## Computed Fermi velocity and density of states near the Fermi level of crystals that contain copper

We calculated Fermi velocity and density of states near the Fermi level for 10 crystals that contain copper with PBEsol in SIESTA 5.4.2, and the results are collected in the table below. Structural relaxation was done separately and earlier, with r2SCAN. The mean atomic mass column is worked out from the formula and is not an output of the calculations.

```
crystal           mean atomic mass (u)  mean Fermi velocity (×10⁵ m/s)  DOS within 0.2 eV of the Fermi level (states/eV per atom)
Cu2AgPt (I4/mmm)                 107.5                            8.86                                                      0.272
Cu2AgAu (I4/mmm)                 108.0                           11.46                                                      0.285
CuBiTe2 (R-3m)                   131.9                            6.39                                                      0.308
Cu2AgSn (P-6m2)                   88.4                            9.60                                                      0.404
Cu2AuSn (P-6m2)                  110.7                            9.64                                                      0.419
CuPt2W (P4/mmm)                  159.4                            5.84                                                      0.444
NiCu2Ag (P4mm)                    73.4                            4.93                                                      0.536
AlCoCuW (P4mm)                    83.3                            3.52                                                      0.581
NbAlCuRh (P4mm)                   71.6                            4.00                                                      0.632
CoCu2Sn (P-6m2)                   76.2                            2.03                                                      1.416
```

- Of all the crystals listed, Cu2AgAu has the highest Fermi velocity (11.46 ×10⁵ m/s) and CoCu2Sn the lowest (2.03 ×10⁵ m/s).
- Sorting by density of states near the Fermi level mostly sorts by Fermi velocity in reverse: crystals with a higher density of states near the Fermi level generally show a lower Fermi velocity.
- Compare Cu2AuSn with Cu2AgPt: Cu2AuSn has the higher density of states near the Fermi level, 0.419 states/eV per atom against 0.272 states/eV per atom, and still its Fermi velocity is higher, 9.64 ×10⁵ m/s against 8.86 ×10⁵ m/s.
- Averaged over the 4 crystals that contain silver, the Fermi velocity is 8.71 ×10⁵ m/s. The others average 5.24 ×10⁵ m/s.